### Films that contain nitrogen: work function, mean nearest-neighbour distance and density of states near the Fermi level

The table below lists the work function, mean nearest-neighbour distance and density of states near the Fermi level of 10 films that contain nitrogen, all calculated with PBEsol in Quantum ESPRESSO.

```
crystal,crystal structure,film,work function (eV),mean nearest-neighbour distance (Å),DOS within 0.2 eV of the Fermi level (states/eV per atom)
ZrV2N3(10-10),P-3m1,10.5 Å,4.348,1.98,0.6
VMoN2(11-20),P-6m2,7.1 Å,4.302,1.99,0.6
TaNbN2(10-10),–,"10 Å, N at the surface",4.297,2.16,0.4
WMoN(11-20),R3m,7.2 Å,4.296,2.04,0.8
Ta3WN4(100),Imm2,4.4 Å,4.246,2.09,0.8
TiNbN2(11-20),P-6m2,7.3 Å,4.022,2.06,0.5
ZrNbCN(11-20),R3m,6.4 Å,3.496,2.11,0.4
HfNb2CN2(001),Immm,9.4 Å,3.255,2.14,0.4
Zr3CN2(001),Immm,19.5 Å,2.546,2.25,0.3
ZrHf5N6(100),C2/m,20.3 Å,2.397,2.21,0.3
```

The mean nearest-neighbour distance is largest for Zr3CN2(001) (2.25 Å) and smallest for ZrV2N3(10-10) (1.98 Å). There is a tendency for a larger mean nearest-neighbour distance to go with a lower density of states near the Fermi level. It is a tendency, not a strict rule.

An example that does not fit is WMoN(11-20), whose mean nearest-neighbour distance of 2.04 Å is larger than the 1.98 Å of ZrV2N3(10-10), while its density of states near the Fermi level, at 0.8 states/eV per atom, is higher than the 0.6 states/eV per atom of ZrV2N3(10-10). A further case is Ta3WN4(100) compared with VMoN2(11-20). Its mean nearest-neighbour distance is larger, 2.09 Å rather than 1.99 Å, while its density of states near the Fermi level is higher, 0.8 states/eV per atom rather than 0.6 states/eV per atom.